## Density and mean nearest-neighbour distance for a set of crystals of four elements

The density and mean nearest-neighbour distance in the following table are calculated values. They were obtained with PBE in Quantum ESPRESSO for 16 crystals of four elements. Keep in mind that the mean atomic mass is given by the formula. It is not an output of the calculations.

| crystal | structure | mean atomic mass (u) | density (g/cm³) | mean nearest-neighbour distance (Å) |
|---|---|---|---|---|
| Cs6TeSF2 | Fm-3m | 100 | 4.196 | 3.150 |
| Cs2RbLaCl6 | Fm-3m | 70 | 2.797 | 3.101 |
| CsRbSr2Cl6 | Amm2 | 61 | 2.917 | 3.002 |
| K5AuSeC | R3m | 60 | 2.546 | 2.815 |
| NaScTeS | P2_1/m | 57 | 3.812 | 2.772 |
| AlGaInSb3 | P3m1 | 96 | 4.980 | 2.723 |
| NiPtRu6Si4 | Pm | 81 | 10.207 | 2.440 |
| Al3GaAs3P | Amm2 | 51 | 3.693 | 2.439 |
| Cd3BrCl3F2 | Fmm2 | 62 | 3.568 | 2.381 |
| Nb6SiC2N3 | Amm2 | 54 | 7.405 | 2.266 |
| TiTl2AgF6 | Fm-3m | 68 | 6.018 | 2.247 |
| KLi2AuO2 | I4mm | 47 | 5.250 | 2.123 |
| RbScRu2O6 | P4/mmm | 43 | 5.958 | 2.092 |
| LaLuAl2O6 | P4/mmm | 46 | 7.359 | 2.010 |
| Li2V3MnO8 | P6_3mc | 25 | 4.141 | 1.921 |
| KNiP3O9 | R3 | 24 | 2.604 | 1.661 |

If you compare the mean atomic mass and the mean nearest-neighbour distance column, you will see that a higher mean atomic mass mostly goes with a larger mean nearest-neighbour distance. NiPtRu6Si4 and CsRbSr2Cl6 go against this tendency. The mean atomic mass is 81 u for NiPtRu6Si4 and 61 u for CsRbSr2Cl6, so it is higher for NiPtRu6Si4, but the mean nearest-neighbour distance of NiPtRu6Si4 is smaller: 2.440 Å compared with 3.002 Å. The largest mean nearest-neighbour distance in the table belongs to Cs6TeSF2 and the smallest mean nearest-neighbour distance to KNiP3O9.